For 17 point defects in crystals that contain oxygen, this entry gives maximum gap near the Fermi level and outward shift of the neighbours as obtained from PBEsol calculations in VASP 6.6.1.

| crystal | crystal structure | defect | max. gap near the Fermi level (eV) | mean outward shift of neighbours (Å) |
|---|---|---|---|---|
| La2Ti2SiO9 | C2/m | O vacancy (site 1 of 7), cell of 27 atoms | 1.493 | -0.3 |
| SnSiO4 | P2 | O vacancy (site 4 of 6), cell of 35 atoms | 2.840 | -0.3 |
| NiCO3 | R-3c | Ni vacancy, cell of 39 atoms | 0.811 | 0.2 |
| AlGaIn2O6 | Cm | Ga-on-In antisite (4-fold site), cell of 30 atoms | 1.511 | -0.1 |
| MgZn2O3 | P31m | O vacancy (next to 4 Zn), cell of 35 atoms | 2.079 | -0.2 |
| HfSi2GeO8 | I-4 | O vacancy (3-fold site), cell of 23 atoms | 2.795 | 0.7 |
| Sc2CdO4 | spinel | Sc-on-Cd antisite, cell of 28 atoms | 3.113 | -0.2 |
| AlInSn2O6 | R3 | In vacancy, cell of 39 atoms | 0.952 | 0.1 |
| SiO2 | Pna2_1 | O vacancy (site 2 of 2), cell of 23 atoms | 5.557 | -0.3 |
| AlInO3 | R3c | O vacancy, cell of 39 atoms | 1.626 | 0.0 |
| GaInO3 | R32 | Ga-on-In antisite, cell of 40 atoms | 1.534 | -0.1 |
| HfTiO4 | P2_1 | Hf-on-Ti antisite, cell of 24 atoms | 2.844 | 0.1 |
| RbKSn2O3 | R-3m | O vacancy, cell of 27 atoms | 0.438 | -0.3 |
| Si2SnO6 | C2 | O vacancy (site 2 of 3), cell of 35 atoms | 2.861 | -0.2 |
| TaV2SbO10 | P4 | V vacancy, cell of 27 atoms | 0.846 | -0.3 |
| MgZnGe2O6 | R3 | O vacancy (4-fold site), cell of 39 atoms | 2.352 | -0.1 |
| NbAlO4 | P2_12_12 | O vacancy (next to 1 Al and 2 Nb), cell of 23 atoms | 2.132 | 0.1 |

Between the O vacancy in RbKSn2O3, at 0.438 eV, and the O vacancy in SiO2, at 5.557 eV, lie all other maximum gaps near the Fermi level of the table. Across these crystals, maximum gaps near the Fermi level and outward shifts of the neighbours vary without evident connection. The O vacancy in HfSi2GeO8 and the Hf-on-Ti antisite in HfTiO4 have nearly the same maximum gap near the Fermi level, 2.795 eV and 2.844 eV, but clearly different outward shifts of the neighbours, 0.7 Å and 0.1 Å.